Listed here are 11 crystals that contain sulfur with their mean nearest-neighbour distance, density and formation energy. The values were calculated with PET-OMat-S+D3(BJ), using UPET 0.3.1. Mean atomic masses are derived from the formulae, not from the calculations.

```
crystal	mean atomic mass (u)	mean nearest-neighbour distance (Å)	density (g/cm³)	formation energy (eV/atom)
ZrHf3S8 (P2/m)	74	2.5379	5.662	-1.70
AlGaS3 (C2/m)	39	2.2952	3.435	-0.97
AlGa3S6 (Cm)	43	2.3046	3.772	-0.83
W2MoSe3S3 (Cm)	89	2.4438	7.830	-0.78
ZnCd3S4 (Pmm2)	66	2.4367	4.665	-0.72
IrSbS (Pca2_1)	115	2.4426	10.446	-0.60
Zn5Te2SeS2 (Imm2)	73	2.4583	5.149	-0.60
FeSeS (P2_12_12)	56	2.2422	6.292	-0.57
In2SeS (R3m)	85	2.5998	5.106	-0.54
Sn3Se4S2 (P-3m1)	82	2.6760	5.532	-0.43
Pt3Se5S (P31m)	112	2.4737	9.555	-0.41
```

The density is highest for IrSbS and lowest for AlGaS3, the two values being 10.446 g/cm³ and 3.435 g/cm³. A higher mean atomic mass generally goes with a higher density in this table, with some exceptions. The tendency does not hold for In2SeS and FeSeS. With a mean atomic mass of 85 u, In2SeS exceeds FeSeS (56 u), while its density of 5.106 g/cm³ is lower than the 6.292 g/cm³ of FeSeS. That In2SeS is less dense than FeSeS while having heavier atoms is explained entirely by the greater room its atoms occupy, 27.7 Å³ per atom compared with 14.7 Å³. Density is mean atomic mass over volume per atom.